# Films that contain niobium and their work function and density of states near the Fermi level

The table lists the work function and density of states near the Fermi level of 8 films that contain niobium, calculated with LDA in GPAW. Structural relaxation was carried out earlier with a separate method, PBEsol.

| crystal | crystal structure | film | work function (eV) | DOS within 0.2 eV of the Fermi level (states/eV per atom) |
|---|---|---|---|---|
| TaNbMo2(110) | Heusler | 6.8 Å | 4.86 | 1.2 |
| NbVSe4(100) | Cmmm | 4.3 Å | 5.20 | 1.0 |
| Nb3Au2(001) | I4/mmm | 22.7 Å | 5.11 | 0.8 |
| TaNbB2(010) | Amm2 | 4.9 Å | 4.33 | 0.8 |
| Ta2NbSi2Ge4(001) | – | 13 Å, Ge at the surface | 4.58 | 0.7 |
| TiNbN2(001) | I4_1/amd | 10.7 Å | 3.47 | 0.5 |
| TiNbC2(11-20) | R-3m | 7.7 Å | 4.18 | 0.3 |
| NbC(110) | zinc blende | 6.8 Å | 4.24 | 0.3 |

- A mean density of states near the Fermi level of 0.9 states/eV per atom is found for the 3 crystals that contain tantalum, while the other crystals average 0.6 states/eV per atom.
- In most cases, the crystals with the higher density of states near the Fermi level also have the larger work function.
- TiNbN2(001) and NbC(110) run against this tendency. TiNbN2(001) has the higher density of states near the Fermi level of the two (0.5 states/eV per atom against 0.3 states/eV per atom), yet its work function is smaller (3.47 eV against 4.24 eV).